## Mean nearest-neighbour distance, net spin moment per atom and density of crystals that contain lithium

Below you'll find 11 crystals that contain lithium with their mean nearest-neighbour distance, net spin moment per atom and density. These are calculated values. The method was PBE, run in VASP.

```
crystal,structure,mean nearest-neighbour distance (Å),net moment per atom (μB),density (g/cm³)
Li2CrO3,C2/c,1.851,0.33,3.10
Li4CoCuO4,P2/m,1.943,0.20,3.72
LiFeSnO4,I-4m2,2.046,0.00,5.01
Li2V3MnO8,R3m,1.947,0.57,4.04
LiMn,CsCl type,2.664,0.00,3.53
Li2IrMoO6,R-3,1.947,0.10,6.43
Li4MnCo3O8,R-3m,1.986,0.12,4.83
LiAg3Ir2O6,C2/m,2.060,0.17,8.57
LiCo6B4,P-6m2,2.094,0.12,7.06
LiMnF3,R-3c,1.905,1.00,3.23
LiCrC2O6,R32,1.469,0.30,2.95
```

The mean nearest-neighbour distance hardly differs between Li4CoCuO4 and LiMnF3 (1.943 Å and 1.905 Å). The net spin moment per atom does: 0.20 μB for Li4CoCuO4, 1.00 μB for LiMnF3. Mean nearest-neighbour distance and net spin moment per atom mostly move in opposite directions. Where the mean nearest-neighbour distance is larger, the net spin moment per atom is usually smaller. LiAg3Ir2O6 is one case that doesn't fit. Its mean nearest-neighbour distance of 2.060 Å is larger than the 1.947 Å of Li2IrMoO6. Its net spin moment per atom of 0.17 μB is larger than the 0.10 μB of Li2IrMoO6. Volumes from PBE tend to be a little larger than measured ones. The densities are therefore a little too low.